### Table: mean nearest-neighbour distance, formation energy and density for crystals of two elements

For 13 crystals of two elements, the mean nearest-neighbour distance, formation energy and density were computed with PET-OMat-S in UPET. The table shows them. The mean atomic masses are taken from the formulas and were not calculated.

```
crystal,mean atomic mass (u),mean nearest-neighbour distance (Å),formation energy (eV/atom),density (g/cm³)
Hf3Ge2 (P4/mbm),136.1,2.709,-0.695,11.923
Na9Ga4 (Cmcm),37.4,2.974,-0.015,2.311
Al3Au (P6_3/mmc),69.5,2.633,-0.029,6.340
YTl3 (Cu3Au type),175.5,3.380,-0.267,10.671
Ge3C (P2/m),57.5,2.040,0.514,5.276
TiTa (Cmmm),114.4,2.827,0.061,10.745
CoPd (P-3m1),82.7,2.526,0.034,10.328
CoP2 (Pa-3),40.3,2.225,-0.343,5.018
AlNi (P-3m1),42.8,2.414,-0.170,5.520
SiN2 (Pa-3),18.7,1.620,-0.562,4.146
SiSn (Pnnm),73.4,2.491,0.118,4.388
TiW2 (CdI2 type),138.5,2.729,-0.075,14.259
YCu5 (P6/mmm),67.8,2.570,-0.197,7.560
```

The formation energy is highest for Ge3C (0.514 eV/atom) and lowest for Hf3Ge2 (−0.695 eV/atom). For this set, the density and the formation energy appear unrelated.